For 12 films with (11-20) faces, the electron affinity, ionisation energy and minimum direct gap given here were computed at the RPBE level using SIESTA. The crystal structures used here had previously been relaxed with PBE.

| crystal | crystal structure | film | electron affinity (eV) | ionisation energy (eV) | minimum direct gap (eV) |
|---|---|---|---|---|---|
| GaAlP2(11-20) | R3m | 5.8 Å | 4.8 | 5.397 | 0.6 |
| AlB2P3(11-20) | P3m1 | 6.8 Å | 4.4 | 5.183 | 0.8 |
| La2ZnP2Te(11-20) | P-6m2 | 6.9 Å | 3.0 | 3.740 | 0.9 |
| CdPbTe2(11-20) | R-3m | 9.0 Å | 3.8 | 4.621 | 1.3 |
| Cd2HgSeS2(11-20) | P3m1 | 6.4 Å | 3.8 | 5.467 | 1.6 |
| In2SbAs(11-20) | R3m | 4.5 Å | 3.4 | 4.793 | 1.7 |
| In5As2P2N(11-20) | R3m | 4.2 Å | 3.4 | 5.060 | 1.7 |
| Cd5Se4S(11-20) | R3m | 6.5 Å | 3.8 | 5.624 | 1.8 |
| Ga2O3(11-20) | R-3 | 7.6 Å | 5.4 | 7.551 | 2.2 |
| AlAs(11-20) | wurtzite | 4.0 Å | 3.4 | 5.486 | 2.2 |
| Zn5Se2S3(11-20) | R3m | 7.9 Å | 3.3 | 6.019 | 2.7 |
| ZnS(11-20) | P6_3mc | 5.8 Å | 3.0 | 6.155 | 3.1 |

In general, the ionisation energy rises with the minimum direct gap, though not in every case. The trend does not hold for CdPbTe2(11-20) and GaAlP2(11-20). Although the minimum direct gap of CdPbTe2(11-20) is larger (1.3 eV compared with 0.6 eV), its ionisation energy of 4.621 eV is lower than the 5.397 eV of GaAlP2(11-20). A second departure is seen for In2SbAs(11-20) relative to AlB2P3(11-20): the minimum direct gap of In2SbAs(11-20) is larger, 1.7 eV versus 0.8 eV, whereas its ionisation energy is lower, 4.793 eV versus 5.183 eV.